The table lists the density of states near the Fermi level, volume per atom and maximum zone-centre phonon frequency without LO shift of 10 crystals of two elements, calculated with revPBE in Quantum ESPRESSO. The mean atomic mass needs no calculation beyond the formula itself.

| crystal | DOS within 0.2 eV of the Fermi level (states/eV per atom) | mean atomic mass (u) | volume per atom (Å³) | max. phonon at Γ, no LO shift (cm⁻¹) |
|---|---|---|---|---|
| HfN (rock salt) | 0.32 | 96.2 | 11.842 | 476 |
| ZrN (rock salt) | 0.34 | 52.6 | 12.232 | 467 |
| HfC (rock salt) | 0.14 | 95.3 | 12.719 | 417 |
| HfB (rock salt) | 0.56 | 94.7 | 14.349 | 446 |
| AlPd (CsCl type) | 0.32 | 66.7 | 14.754 | 220 |
| MgAu (CsCl type) | 0.29 | 110.6 | 18.484 | 181 |
| LuS (rock salt) | 0.43 | 103.5 | 19.611 | 265 |
| Zr3Hf (Cu3Au type) | 1.53 | 113.0 | 23.476 | 164 |
| LuTe (rock salt) | 0.60 | 151.3 | 27.930 | 139 |
| YBi (rock salt) | 0.15 | 148.9 | 32.319 | 133 |

The density of states near the Fermi level ranges from 0.14 states/eV per atom for HfC to 1.53 states/eV per atom for Zr3Hf. No clear link between the density of states near the Fermi level and the volume per atom can be seen here. The 7 crystals that have the rock-salt structure have a mean density of states near the Fermi level of 0.36 states/eV per atom. The others average 0.71 states/eV per atom.